Computed shear modulus and elastic constant C44 for crystals of space group Pm-3m

The table below lists the shear modulus and elastic constant C44 of 11 crystals of space group Pm-3m, all calculated with PET-MAD-S 1.6 in UPET.

```
crystal   shear modulus (GPa)  C44 (GPa)
Te                        8.5       1.91
Li3TlTe3                 12.8       9.02
Sr3BiN                   36.6      36.58
Sr3SbN                   38.1      36.62
LuB6                     63.1      21.75
Lu4As3P                  70.1      58.60
CaB6                     90.9      55.15
KB6                      90.9      73.54
SrB6                    106.3      77.99
BaB6                    112.7      99.85
Hf4CN3                  154.5     118.32
```

A higher elastic constant C44 mostly comes with a higher shear modulus in this table, though not in every case. Exceptions exist. For Sr3BiN, the elastic constant C44 is 36.58 GPa and the shear modulus 36.6 GPa, for LuB6 they are 21.75 GPa and 63.1 GPa, so the elastic constant C44 of Sr3BiN is higher while its shear modulus is lower.

Of all entries, Hf4CN3 has the highest shear modulus at 154.5 GPa, and Te has the lowest shear modulus at 8.5 GPa. Of the crystals listed, 5 contain boron. Their mean shear modulus is 92.8 GPa, while the others have a mean of 53.4 GPa.